Crystals of four elements: volume per atom, density and density of states near the Fermi level

This file holds volume per atom, density and density of states near the Fermi level for 12 crystals of four elements. The values come from PBE calculations run in GPAW 26.7.0.

```
crystal            volume per atom (Å³)  density (g/cm³)  DOS within 0.2 eV of the Fermi level (states/eV per atom)
Co3Ru3WMo (P-6m2)                 13.04           12.094                                                       0.81
Li2ScTaCo4 (R-3m)                 12.86            7.675                                                       0.77
AlNiCuIr (R3m)                    12.77           11.096                                                       0.76
Nb2WCN2 (Immm)                    10.73           10.563                                                       0.50
ZnInNiP (P3m1)                    17.47            6.413                                                       0.40
ZrHfSnS6 (P3m1)                   21.81            4.913                                                       0.39
Ni3PtSiGe3 (Pm)                   14.16            9.044                                                       0.34
Lu2Al2InAs (Amm2)                 21.29            7.716                                                       0.30
ZnSiAsP (R3m)                     21.01            3.939                                                       0.28
Ga2Au2SeS3 (Pm)                   19.44            7.564                                                       0.26
LiAuSi2B2 (P-3m1)                 13.51            5.769                                                       0.16
AgGe2BiP4 (I-4)                   24.12            5.043                                                       0.15
```

Crystals with a larger volume per atom mostly have a lower density. There are exceptions. Lu2Al2InAs is an exception. Its volume per atom is larger than that of LiAuSi2B2 (21.29 Å³ against 13.51 Å³). Yet its density is higher: 7.716 g/cm³ against 5.769 g/cm³. The atoms of Lu2Al2InAs take up more room than those of LiAuSi2B2. Yet Lu2Al2InAs is the denser one. The reason is mass. The mean atomic mass of Lu2Al2InAs is 99 u, against 47 u for LiAuSi2B2. Likewise, Co3Ru3WMo has a larger volume per atom than Nb2WCN2, 13.04 Å³ against 10.73 Å³, but a higher density, 12.094 g/cm³ against 10.563 g/cm³. The density of Co3Ru3WMo is higher than that of Nb2WCN2, even with a larger volume per atom. This comes from its heavier atoms. They weigh 95 u on average, compared with 68 u for Nb2WCN2. The 3 crystals that contain phosphorus have a mean density of 5.132 g/cm³. The others have a mean of 8.493 g/cm³.